## Calculated Poisson's ratio, bulk modulus and longitudinal speed of sound for crystals of four elements

This table covers 11 crystals of four elements. Its columns hold the Poisson's ratio, bulk modulus and longitudinal speed of sound, which we obtain from PBEsol calculations in VASP.

| crystal | Poisson's ratio | bulk modulus (GPa) | longitudinal speed of sound (km/s) |
|---|---|---|---|
| CsTiTlH6 (P3m1) | 0.243 | 18 | 2.573 |
| GaInTl2Se4 (I-42m) | 0.295 | 31 | 2.669 |
| PdPtSe2S2 (P2_1/c) | 0.275 | 40 | 3.126 |
| Rb2K2ZnP2 (R3m) | 0.300 | 17 | 3.315 |
| LiAlPtSn (F-43m) | 0.406 | 109 | 3.916 |
| Na3P2NO6 (Imm2) | 0.314 | 23 | 4.015 |
| Zn2CdHgS4 (Cm) | 0.346 | 68 | 4.276 |
| Al6Sb3As2P (Pmm2) | 0.271 | 63 | 5.309 |
| MgZn2CdO4 (I-42m) | 0.380 | 128 | 5.662 |
| Sc2GaInO6 (Cm) | 0.311 | 111 | 5.813 |
| Nb3V3CoRh (R3) | 0.311 | 219 | 6.360 |

Crystals with a higher longitudinal speed of sound mostly have a higher bulk modulus as well. Rb2K2ZnP2 and GaInTl2Se4 break the tendency. The longitudinal speed of sound is higher for Rb2K2ZnP2 (3.315 km/s, against 2.669 km/s), while the bulk modulus is lower for Rb2K2ZnP2 (17 GPa, against 31 GPa). Likewise, Na3P2NO6 has a higher longitudinal speed of sound than PdPtSe2S2 (4.015 km/s against 3.126 km/s), and still its bulk modulus of 23 GPa is lower than the 40 GPa we compute for PdPtSe2S2. If we take the 3 crystals that contain oxygen, their longitudinal speed of sound averages 5.163 km/s. The rest average 3.943 km/s. We find the highest longitudinal speed of sound for Nb3V3CoRh, at 6.360 km/s, and the lowest longitudinal speed of sound for CsTiTlH6, at 2.573 km/s.